## Calculated maximum atomic spin moment, electron affinity and energy above the bulk of sheets that contain chlorine

We calculated the maximum atomic spin moment, electron affinity and energy above the bulk of 7 sheets that contain chlorine with rVV10 in VASP 6.6.1, and the table summarizes the results.

| crystal | form | max. spin moment of an atom (μB) | electron affinity (eV) | energy above the bulk (J/m²) |
|---|---|---|---|---|
| FeCl3 | 2 layers | 3.84 | 6.938 | 0.27 |
| MnCl3 | 2 layers | 3.64 | 6.254 | 0.24 |
| CoCl2 | 3 layers | 2.52 | 6.133 | 0.30 |
| CdNiCl4 | 2 layers | 1.48 | 5.824 | 0.29 |
| MnNiBr2Cl2 | 2 layers | 4.40 | 5.745 | 0.28 |
| TiGaCl6 | single layer | 0.70 | 5.351 | 0.24 |
| MnZnCl4 | single layer | 4.44 | 4.729 | 0.26 |

The energy above the bulk and the electron affinity do not appear to be related in any clear way for these crystals.